Table of lattice parameter a, Debye temperature and elastic constant C44 for crystals of space group Pm-3m that contain carbon

Below are lattice parameter a, Debye temperature and elastic constant C44 of 18 crystals of space group Pm-3m that contain carbon. All values were calculated in Quantum ESPRESSO with PBEsol.

```
crystal,a (Å),elastic Debye temperature (K),C44 (GPa)
La3TlC,5.1676,240,34.45
La3PbC,5.1709,255,36.62
La3InC,5.1688,259,35.46
YRh3C,4.1232,419,83.87
CdNi3C,3.8070,423,54.40
ZnNi3C,3.7193,445,41.37
Sc3PbC,4.5027,449,77.08
Sc3TlC,4.4985,463,83.85
Mg3GaC,4.3717,500,43.02
Sc3SnC,4.4790,531,80.86
Hf4CN3,4.5254,536,154.98
Ti3InC,4.1979,547,88.40
Mn3InC,3.8577,547,105.22
Hf3TaC4,4.5600,569,190.81
Sc3GaC,4.4299,595,82.87
Ti3TaC4,4.3360,790,189.37
Sc4CN3,4.5065,842,141.93
Ti4C3N,4.2689,979,193.83
```

The lattice parameter a is largest for La3PbC (5.1709 Å) and smallest for ZnNi3C (3.7193 Å). Lattice parameter a and Debye temperature show no clear relation in this table. For the 3 crystals that contain lanthanum, the lattice parameter a averages 5.1691 Å. The remaining crystals average 4.2789 Å.